# Results for crystals of space group P-6m2: elastic constant C13 and volume per atom

The table below lists elastic constant C13 and volume per atom for 11 crystals of space group P-6m2, all calculated with EAM in LAMMPS.

```
crystal  C13 (GPa)  volume per atom (Å³)
PdPt5          193                 15.13
FePt9          194                 14.68
FePd9          127                 14.53
Al3Cu5          66                 14.53
TiCo4W         135                 12.93
Fe2CoPd         99                 12.35
Co2NiPd        115                 12.18
Ni3Pd           79                 12.14
Fe2CoNi         77                 11.28
FeNi2           65                 11.19
FeNi9           72                 11.05
```

Sorting by elastic constant C13 mostly sorts by volume per atom as well: crystals with a higher elastic constant C13 generally show a larger volume per atom. Co2NiPd and Al3Cu5 are a case where it does not hold. Co2NiPd has 115 GPa for elastic constant C13 and Al3Cu5 has 66 GPa, yet the volume per atom of Co2NiPd is smaller, at 12.18 Å³ against 14.53 Å³. For Al3Cu5 and FeNi2 the elastic constant C13 is almost equal (66 GPa vs. 65 GPa), whereas the volume per atom is clearly different (14.53 Å³ vs. 11.19 Å³). If we split the table, the 5 crystals that contain nickel come to 82 GPa on average for elastic constant C13, and the remaining ones to 136 GPa.